The band gaps of crystals of space group R-3m that contain oxygen

For 11 crystals of space group R-3m that contain oxygen, the band gaps were calculated with PBE, using FLEUR MaX-R8.1. The results are collected in the table that follows. Unlike the other columns, the mean atomic mass was not calculated but derived from each formula.

| crystal | band gap (eV) | mean atomic mass (u) |
|---|---|---|
| Mg4ZnO5 | 3.25 | 24 |
| MnO | 0.85 | 35 |
| CrPdO2 | 0.00 | 48 |
| CoPdO2 | 0.00 | 49 |
| CoAgO2 | 0.00 | 50 |
| Nb2BO | 0.00 | 53 |
| Sr2SO | 2.48 | 56 |
| Rb2Sn2O3 | 1.24 | 65 |
| Sr2SeO | 2.02 | 68 |
| Sr2TeO | 1.09 | 80 |
| Cs2O | 0.54 | 94 |

Knowing the band gap of one of these crystals says little about its mean atomic mass. A mean band gap of 1.86 eV is found for the 3 entries that contain strontium, compared with 0.73 eV for the rest.